**Calculated formation energy and volume per atom for crystals that contain iron**

Listed here are 9 crystals that contain iron together with their formation energy and volume per atom. The values come from MACE-MPA-0 calculations run in MACE.

| crystal | structure | formation energy (eV/atom) | volume per atom (Å³) |
|---|---|---|---|
| Mg2FeH6 | Fm-3m | −0.37 | 7.2 |
| FeCo2Ni2 | C2/m | −0.01 | 11.1 |
| Fe2Co3 | I4/mmm | −0.02 | 11.6 |
| HfFeB | P-62m | −0.62 | 11.8 |
| FeCoPt2 | Cmmm | −0.16 | 13.8 |
| Fe2Co3Au3 | Pmmm | 0.17 | 14.0 |
| FePt | R-3m | −0.13 | 14.1 |
| Mn3FeIr12 | Im-3m | −0.15 | 14.1 |
| La2TiFeSe6 | Fm-3m | −1.11 | 23.0 |

No clear trend links the formation energy to the volume per atom in the data shown.